# Computed volume per atom and formation energy of crystals of 5 elements

The table below lists the volume per atom and formation energy of 16 crystals of 5 elements, calculated with PBEsol in GPAW 26.7.0. No calculation lies behind the mean atomic mass, which is determined by the composition given in the formula.

| crystal | volume per atom (Å³) | formation energy (eV/atom) | mean atomic mass (u) |
|---|---|---|---|
| ScTaSiGeO8 (I-4m2) | 10.9 | -2.69 | 38 |
| Zr2HfTiNb2N6 (Amm2) | 10.9 | -1.67 | 57 |
| Co4W4B2AsP (Pm) | 11.3 | -0.36 | 92 |
| Ba2CaTi4PbO12 (I4/mmm) | 12.2 | -2.97 | 45 |
| BaSrTiSnO6 (F-43m) | 13.0 | -2.75 | 49 |
| Ti4Ta2WMoSi8 (Amm2) | 14.7 | -0.43 | 66 |
| ZrHfSi2SeS (Imm2) | 17.2 | -1.21 | 73 |
| ZrHf2Ti3Al2Ni (Pm) | 17.6 | -0.29 | 78 |
| MnIn2AgSeS3 (Cm) | 24.3 | -0.38 | 71 |
| Al2GaInSbAs5 (Cm) | 25.1 | -0.15 | 73 |
| AlGa2InSbAs3 (Pmm2) | 25.5 | -0.24 | 78 |
| Al2GaInSbAs3 (P2_1) | 25.5 | -0.26 | 73 |
| Al2Ga3InSb3As3 (P1) | 26.6 | -0.19 | 81 |
| ZnCd3TeSe2S (Cm) | 27.0 | -0.53 | 90 |
| Ga2Tl2Te2SeS (Pm) | 27.0 | -0.43 | 114 |
| CsRbAgBiBr6 (P4mm) | 35.9 | -1.19 | 101 |

The volume per atom and the mean atomic mass move largely in step, and a higher mean atomic mass is found mostly among the crystals whose volume per atom is larger. Not every pair follows it, however. For MnIn2AgSeS3 the volume per atom is 24.3 Å³ and for Co4W4B2AsP it is 11.3 Å³, so MnIn2AgSeS3 has the larger volume per atom, but its mean atomic mass of 71 u is lower than the 92 u found for Co4W4B2AsP. Although Al2Ga3InSb3As3 and Ga2Tl2Te2SeS are almost equal in volume per atom (26.6 Å³ and 27.0 Å³), they differ markedly in mean atomic mass (81 u and 114 u).